Calculations with PBEsol in Quantum ESPRESSO gave the band gap, density and density of states near the Fermi level of 9 crystals that contain gallium. The table below shows the results.

| crystal | band gap (eV) | density (g/cm³) | DOS within 0.2 eV of the Fermi level (states/eV per atom) |
|---|---|---|---|
| Y4GaSb (R-3m) | 0.0 | 5.290 | 0.951 |
| GaW3N (Pm-3m) | 0.0 | 15.525 | 0.481 |
| TiNbGa2 (Pmmm) | 0.0 | 7.486 | 0.516 |
| TiGa2Ag (P4/mmm) | 0.0 | 7.873 | 0.439 |
| LiGa3 (Cu3Au type) | 0.0 | 5.677 | 0.341 |
| AlGaNi2 (Heusler) | 0.0 | 7.554 | 0.421 |
| GaIn3N4 (Pm-3m) | 0.0 | 8.233 | 0.225 |
| Zn4GaRe (F-43m) | 0.0 | 10.415 | 0.622 |
| GaCoCu2 (Heusler) | 0.0 | 9.169 | 0.795 |

These crystals show no clear trend in the density with the density of states near the Fermi level.